### Calculated mean nearest-neighbour distance, density and formation energy of crystals that contain lanthanum

For 8 crystals that contain lanthanum we have calculated the mean nearest-neighbour distance, density and formation energy with SevenNet-0, using SevenNet 0.13.0, and the results are collected in the following table. The mean atomic mass in the table is not a result of the calculations. It follows directly from the formula.

| crystal | structure | mean nearest-neighbour distance (Å) | mean atomic mass (u) | density (g/cm³) | formation energy (eV/atom) |
|---|---|---|---|---|---|
| LaYAl2O6 | Imm2 | 1.9990 | 38 | 5.801 | -3.323 |
| La2ScAlO6 | I4/m | 2.0523 | 45 | 6.043 | -3.431 |
| LaYGa2O6 | P4/mmm | 2.0947 | 46 | 6.613 | -2.560 |
| LaF3 | P6_3/mmc | 2.4221 | 49 | 5.795 | -4.123 |
| LaY3O6 | P3m1 | 2.3265 | 50 | 5.718 | -3.488 |
| La3AlO6 | P3m1 | 2.2586 | 54 | 6.048 | -3.059 |
| LaYO3 | C2/m | 2.3165 | 55 | 5.976 | -3.472 |
| LaAs | zinc blende | 2.9373 | 107 | 4.550 | -1.104 |

The density spans a range from 4.550 g/cm³ for LaAs up to 6.613 g/cm³ for LaYGa2O6. Crystals with a larger mean nearest-neighbour distance tend to have a lower density, though the rule is not without exceptions. One departure from the rule is found in La3AlO6, whose mean nearest-neighbour distance of 2.2586 Å is larger than the 1.9990 Å of LaYAl2O6, while its density of 6.048 g/cm³ is higher than the 5.801 g/cm³ of LaYAl2O6.